# The density of states near the Fermi level and volume per atom of crystals that contain titanium

Calculations with PBE in VASP 6.6.1 give the density of states near the Fermi level and volume per atom of the 13 crystals that contain titanium collected in the table.

```
crystal      structure  DOS within 0.2 eV of the Fermi level (states/eV per atom)  volume per atom (Å³)
Ti3Sn         P6_3/mmc                                                      1.079                  18.0
TiNb2Mo5            Cm                                                      0.693                  16.3
Ti2Pd3            Cmcm                                                      0.843                  15.7
TiNbRu2           Pmma                                                      0.662                  15.3
TiTaRu2         P4/mmm                                                      0.827                  15.3
Ti3NiPd2Ge3       Amm2                                                      0.561                  15.3
TiTaW2Si4         Pmm2                                                      0.446                  15.3
TiPtSi2           Pmma                                                      0.517                  15.0
TiAl2Co           R-3m                                                      1.138                  14.6
Hf2Ti2CN3          R3m                                                      0.365                  10.9
Ti3WCN3           P3m1                                                      0.654                  10.2
Ti4VC5            R-3m                                                      0.263                   9.9
Ti2SiCN2          P3m1                                                      0.209                   9.3
```

There is a tendency for density of states near the Fermi level and volume per atom to go together: a higher density of states near the Fermi level generally comes with a larger volume per atom. Compare TiAl2Co with TiNb2Mo5. The density of states near the Fermi level of TiAl2Co is 1.138 states/eV per atom, that of TiNb2Mo5 0.693 states/eV per atom, and yet the volume per atom of TiAl2Co (14.6 Å³) is smaller than that of TiNb2Mo5 (16.3 Å³). Calculations of this kind do not show whether all of these crystals can actually be made, and some of them exist only on paper.